**Comparing work function, surface energy and mean nearest-neighbour distance across films with (10-10) faces**

We calculated the work function, surface energy and mean nearest-neighbour distance of 9 films with (10-10) faces with r2SCAN. The calculations were run in the unnamed plane-wave code. The results are in the table.

<table>
<tr><th>crystal</th><th>crystal structure</th><th>film</th><th>work function (eV)</th><th>surface energy (J/m²)</th><th>mean nearest-neighbour distance (Å)</th></tr>
<tr><td>HfCr2(10-10)</td><td>P6_3/mmc</td><td>4.3 Å</td><td>3.56</td><td>2.80</td><td>2.402</td></tr>
<tr><td>CaGa2(10-10)</td><td>P6_3/mmc</td><td>7.7 Å</td><td>4.59</td><td>1.48</td><td>2.822</td></tr>
<tr><td>LiC6(10-10)</td><td>P6/mmm</td><td>11.2 Å</td><td>5.62</td><td>4.00</td><td>1.508</td></tr>
<tr><td>InSn(10-10)</td><td>NiAs type</td><td>12.0 Å</td><td>4.08</td><td>0.44</td><td>2.983</td></tr>
<tr><td>AuSn(10-10)</td><td>NiAs type</td><td>18.8 Å</td><td>4.39</td><td>0.60</td><td>2.815</td></tr>
<tr><td>CdCN2(10-10)</td><td>R-3m</td><td>4.1 Å</td><td>5.37</td><td>1.03</td><td>1.472</td></tr>
<tr><td>TiPdGe(10-10)</td><td>P-62m</td><td>18.9 Å</td><td>4.40</td><td>1.71</td><td>2.550</td></tr>
<tr><td>CoS(10-10)</td><td>NiAs type</td><td>14.3 Å</td><td>5.28</td><td>0.70</td><td>2.260</td></tr>
<tr><td>Zr6ZnSb2(10-10)</td><td>P-62m</td><td>13.2 Å</td><td>3.66</td><td>1.68</td><td>2.845</td></tr>
</table>

Crystals with a larger work function mostly have a smaller mean nearest-neighbour distance. This is a trend, not a strict rule. Compare CaGa2(10-10) with HfCr2(10-10). The work function is larger for CaGa2(10-10) (4.59 eV) than for HfCr2(10-10) (3.56 eV). But the mean nearest-neighbour distance of CaGa2(10-10) (2.822 Å) is larger than that of HfCr2(10-10) (2.402 Å). The largest work function belongs to LiC6(10-10), with 5.62 eV. The smallest work function belongs to HfCr2(10-10), with 3.56 eV.